# Calculated minimum direct gaps of crystals of two elements

Set: 15 crystals of two elements. Quantities: minimum direct gaps. Source: PBE calculations in GPAW. The mean atomic mass was not computed in these runs. It is set by the composition.

```
crystal  structure  minimum direct gap (eV)  mean atomic mass (u)
BeF2        P6_222                    7.872                    16
MgO          Pm-3n                    2.917                    20
NaF      CsCl type                    5.992                    21
GeO2           R32                    3.142                    35
NbO2        I4_1/a                    0.536                    42
GaN      NiAs type                    1.313                    42
TeO3          R-3c                    1.034                    44
ZnCl2        I-42d                    4.081                    45
SrCl2       rutile                    5.188                    53
SiGe2           Pm                    0.633                    58
Sb2O3         Fdd2                    3.520                    58
BiF3          Pnma                    4.579                    66
NaSb        P2_1/c                    0.595                    72
HfS2         I-42d                    2.608                    81
KI       rock salt                    3.757                    83
```

Sorting by minimum direct gap does not sort the mean atomic mass in any clear way.